## Results for crystals of two elements: calculated elastic constant C12, Young's modulus and density

For each of 8 crystals of two elements, the elastic constant C12, Young's modulus and density given in the table were obtained from vdW-DF-cx calculations carried out with VASP 6.6.1.

| crystal | C12 (GPa) | Young's modulus (GPa) | density (g/cm³) |
|---|---|---|---|
| FeMo (CsCl type) | 228.0 | 160.7 | 9.6 |
| NbC (rock salt) | 125.9 | 505.6 | 7.7 |
| MoSb (CsCl type) | 110.5 | 240.8 | 10.1 |
| CdO (rock salt) | 108.2 | 130.5 | 8.1 |
| LaIn3 (Cu3Au type) | 38.9 | 82.3 | 7.6 |
| LaAl2 (cubic Laves) | 33.8 | 116.6 | 4.8 |
| BaAl2 (cubic Laves) | 24.3 | 79.7 | 4.2 |
| CO2 (P4_2/mnm) | 4.7 | 6.8 | 1.5 |

The data suggest a general tendency: where the density is higher, the elastic constant C12 is usually higher too. MoSb and FeMo go against this tendency. MoSb has the higher density of the two (10.1 g/cm³ against 9.6 g/cm³). Yet its elastic constant C12 is lower: 110.5 GPa against 228.0 GPa.